Gathered in the table are 16 point defects in crystals that contain indium, together with their change in volume per atom and distance to the site's neighbours as calculated with CP2K 2026.2 using PBEsol.

```
crystal     crystal structure                                                             defect  change in volume (%)  mean distance to neighbours (Å)
Ga3In2As5                 R3m                                         Zn-doped, cell of 30 atoms                 -2.00                           2.4388
InCuSe2                 I-42d                                         Pd-doped, cell of 32 atoms                 -1.87                           2.4777
CuInS2                  I-42d                                                           12.5% Li                 -1.57                           2.4033
InPd2Sb                P4/mmm                                                           12.5% Al                 -1.44                           2.6461
InMo3Te3               P6_3/m                                         Zn-doped, cell of 28 atoms                 -1.16                           3.4765
AlGaIn2Sb4               Pmm2                                         Mg-doped, cell of 32 atoms                 -0.84                           2.7951
InAs                 wurtzite                                         Ge-doped, cell of 36 atoms                 -0.53                           2.5594
KIn6Au4                 P-6m2                                                           16.7% Cd                 -0.52                           2.8933
Ga3InSb4                P-43m                                         Cd-doped, cell of 32 atoms                 -0.38                           2.7631
InSb              zinc blende                                         Se-doped, cell of 32 atoms                 -0.28                           2.8062
InNi3Sn2               P6/mmm                                         Mg-doped, cell of 36 atoms                 -0.22                           2.6574
AlInSbAs                 P3m1                                         Ga-doped, cell of 36 atoms                 -0.12                           2.6191
Ti3InC                  Pm-3m                                                             25% Mg                  0.23                           2.9828
In2AsN                    R3m  C-doped, −2% biaxial strain in the (0001) plane, cell of 28 atoms                  0.47                           2.2419
AlIn3P4                 P-43m                                         Hg-doped, cell of 32 atoms                  1.12                           2.5360
Ga3InN4                  P3m1                                                           8.33% Sn                  2.99                           2.1167
```

Across the table, the distance to the site's neighbours and the change in volume per atom appear largely unrelated. Zn-doped Ga3In2As5 has the smallest change in volume per atom in the table, -2.00 %, whereas that of Ga3InN4 with 8.33% Sn, 2.99 %, is the largest.